Point defects in crystals that contain hafnium: computed maximum shift of a host atom and defect formation energy

We look at 14 point defects in crystals that contain hafnium in this table. The maximum shift of a host atom and defect formation energy were calculated with MACE-MPA-0, using MACE.

| crystal | crystal structure | defect | max. shift of a host atom (Å) | defect formation energy (eV) |
|---|---|---|---|---|
| ZrHf3Nb4N8 | P-6m2 | Zr-on-Hf antisite, cell of 32 atoms | 0.03 | 0.2 |
| HfPd3 | P6_3/mmc | Hf vacancy (site 2 of 2), cell of 31 atoms | 0.07 | 4.6 |
| Hf3WC4 | R-3m | W vacancy, cell of 31 atoms | 0.08 | 4.5 |
| HfTiSn2S8 | C2/m | Hf-on-Sn antisite, cell of 24 atoms | 0.09 | -3.6 |
| ZrHfO4 | P-4m2 | O vacancy (next to 2 Zr), −1% biaxial strain in the (001) plane, cell of 23 atoms | 0.12 | 5.5 |
| HfVH4 | R-3m | Hf-on-V antisite, cell of 24 atoms | 0.13 | -1.0 |
| SrHfSb2 | R-3m | Hf vacancy, cell of 27 atoms | 0.13 | 2.8 |
| HfV2 | cubic Laves | Hf-on-V antisite, cell of 24 atoms | 0.17 | 0.4 |
| ZrHfGe2O8 | I-4 | Cu interstitial, cell of 25 atoms | 0.21 | 4.1 |
| ZrHfN2 | P-6m2 | O interstitial, cell of 37 atoms | 0.26 | -0.9 |
| SrHfCu2Sb4 | P4mm | O interstitial, cell of 33 atoms | 0.28 | -2.4 |
| Ba2HfO4 | I4/mmm | Cu interstitial, cell of 36 atoms | 0.55 | 3.0 |
| HfZn2 | cubic Laves | B interstitial, cell of 25 atoms | 0.61 | 1.5 |
| Hf4BC3 | Pm-3m | C interstitial, cell of 33 atoms | 2.30 | 0.5 |

There is no clear link between the defect formation energy and the maximum shift of a host atom here. The maximum shift of a host atom spans a range from 0.03 Å for the Zr-on-Hf antisite in ZrHf3Nb4N8 to 2.30 Å for the C interstitial in Hf4BC3. The defects are neutral. Their energies are for atoms exchanged with the pure elements.